## Minimum direct gaps for a set of crystals that contain lithium

Calculations with HSE06 in PySCF provided the minimum direct gaps of the 8 crystals that contain lithium in the table. The structures used in these calculations had previously been relaxed with PBEsol. Values of the mean atomic mass were obtained from the formula, not from the calculations.

```
crystal     structure  minimum direct gap (eV)  mean atomic mass (u)
LiInSe2          P3m1                      0.9                    70
Li2CuI3         P-3m1                      2.9                    76
CsLiTe         P4/nmm                      3.2                    89
KLiSe          P4/nmm                      3.5                    42
Li2Te    antifluorite                      4.0                    47
KLiS           P4/nmm                      4.3                    26
LiI         NiAs type                      5.3                    67
LiCl         wurtzite                      7.2                    21
```

- Crystals with a higher mean atomic mass tend to have a smaller minimum direct gap, although not without exception.
- CsLiTe and LiInSe2 do not follow this trend. CsLiTe has the higher mean atomic mass (89 u against 70 u), but its minimum direct gap is larger (3.2 eV against 0.9 eV).
- The minimum direct gap ranges from 0.9 eV for LiInSe2 to 7.2 eV for LiCl.